Crystals that contain arsenic: calculated volume per atom, minimum direct gap, effective hole mass and density

The volume per atom, minimum direct gap, effective hole mass and density of 10 crystals that contain arsenic were obtained from GFN1-xTB calculations performed with tblite 0.8.0 and are collected in the table.

| crystal | volume per atom (Å³) | minimum direct gap (eV) | hole mass (mₑ) | density (g/cm³) |
|---|---|---|---|---|
| B6AsN5 (P-62m) | 9.8 | 0.7 | 0.31 | 3.0 |
| B3As2N (Imm2) | 10.5 | 1.6 | 0.26 | 5.2 |
| AlB3As2N2 (Cm) | 10.8 | 0.5 | 0.32 | 4.5 |
| B6AsP5 (Cm) | 12.1 | 2.2 | 0.23 | 3.4 |
| B4AsP3 (Amm2) | 12.3 | 1.8 | 0.23 | 3.6 |
| B3AsP2 (P3m1) | 12.3 | 3.0 | 0.22 | 3.8 |
| B3AsP2 (Imm2) | 12.3 | 2.6 | 0.22 | 3.8 |
| B3AsP2 (Cmc2_1) | 12.3 | 2.5 | 0.28 | 3.8 |
| B8SbAsP6 (Amm2) | 12.6 | 1.7 | 0.22 | 3.9 |
| AlB4As4N (R3m) | 12.8 | 1.1 | 0.32 | 5.0 |

A tendency is observed for the effective hole mass to be smaller where the minimum direct gap is larger. B3AsP2 (Cmc2_1) goes against this: its minimum direct gap is larger than that of B8SbAsP6 (2.5 eV against 1.7 eV), yet its effective hole mass is larger (0.28 mₑ against 0.22 mₑ). When the crystals are divided according to whether they contain phosphorus, mean effective hole masses of 0.23 mₑ (for the 6 that do) and 0.30 mₑ (for the others) are found.

Such calculations leave open whether all of these crystals can be produced, and some of them exist only on paper.